The density and mean nearest-neighbour distance of the 15 crystals that contain arsenic in the following table are calculated values, obtained with PBEsol as implemented in VASP 6.6.1. The mean atomic mass is fixed by the formula of each crystal and is therefore not a calculated quantity.

```
crystal	structure	density (g/cm³)	mean atomic mass (u)	mean nearest-neighbour distance (Å)
Al4BSb2As3	Imm2	4.2	59	2.3849
Al3Ga2SbAs4	R3m	4.4	64	2.4732
InB3AsN3	P3m1	4.6	33	1.6596
AlGa3SbAs2P	Pm	4.8	67	2.4354
Al2Ga2Sb3As	Cm	4.8	79	2.5552
MgZnSn2As4	I-42m	5.0	78	2.5097
AlIn2SbAs4	P3m1	5.1	85	2.6099
Al2Ga2In4SbAs7	Amm2	5.2	81	2.5237
AlGaIn2Sb2As2	Pm	5.2	90	2.5495
GaB5As6	Pmm2	5.3	48	2.1012
Ga3In2As5	Imm2	5.4	81	2.4839
Cu4BiAs3S4	Pm	5.6	68	2.2900
In8Sb7As	Fmm2	5.7	115	2.7658
Zn3InAs2P	P-6m2	5.7	70	2.4680
InSb2AsTe4Se2	Imm2	6.7	110	2.9184
```

The mean atomic mass and the mean nearest-neighbour distance tend to rise together: where the mean atomic mass is higher, the mean nearest-neighbour distance is mostly larger too. The tendency does not hold for every pair. Cu4BiAs3S4 has the higher mean atomic mass (68 u against 64 u for Al3Ga2SbAs4), yet its mean nearest-neighbour distance of 2.2900 Å is smaller than that of Al3Ga2SbAs4, at 2.4732 Å. Among the entries, InSb2AsTe4Se2 has the largest mean nearest-neighbour distance at 2.9184 Å, while InB3AsN3 has the smallest, at 1.6596 Å.